The volume per atom and maximum atomic spin moment of 13 crystals that contain manganese were calculated with PBE+U in VASP, and the results are collected in the following table. The mean atomic mass is simply obtained from the formula of each crystal, not from the calculations.

| crystal | structure | volume per atom (Å³) | max. spin moment of an atom (μB) | mean atomic mass (u) |
|---|---|---|---|---|
| Mn2Sb2O7 | Fd-3m | 12.37 | 4.66 | 42 |
| V3MnF14 | C2/m | 16.14 | 4.65 | 26 |
| Mn3PO4F3 | R3 | 18.29 | 4.64 | 29 |
| Sr3MnSi2O8 | C2/c | 13.68 | 4.62 | 36 |
| K3LiMn2F8 | P-3m1 | 16.70 | 4.61 | 28 |
| TiMn4SnO8 | I-4m2 | 12.43 | 4.59 | 37 |
| Na3MnAgO3 | Cc | 16.92 | 4.44 | 35 |
| V2MnCu3O6 | C2/m | 12.00 | 4.13 | 37 |
| LaMn5Co2O12 | C2/m | 10.57 | 4.01 | 36 |
| K2NaMnF6 | I4/mmm | 15.20 | 3.81 | 27 |
| K3MnNiO4 | Cmcm | 17.50 | 3.79 | 33 |
| Mn3Cu3O8 | R-3m | 10.74 | 3.68 | 35 |
| Ba3MnO5 | I4/mcm | 17.74 | 2.89 | 61 |

- Of all the crystals in the table, Mn2Sb2O7 has the largest maximum atomic spin moment, 4.66 μB, and Ba3MnO5 the smallest, 2.89 μB.
- No clear connection between the maximum atomic spin moment and the mean atomic mass can be read from these values.
- A similar maximum atomic spin moment does not guarantee a similar mean atomic mass. For Mn2Sb2O7 and V3MnF14 the maximum atomic spin moment is 4.66 μB and 4.65 μB, but the mean atomic mass is 42 u and 26 u.

Calculations of this kind do not show whether all of these crystals can actually be made, and some of them exist only on paper.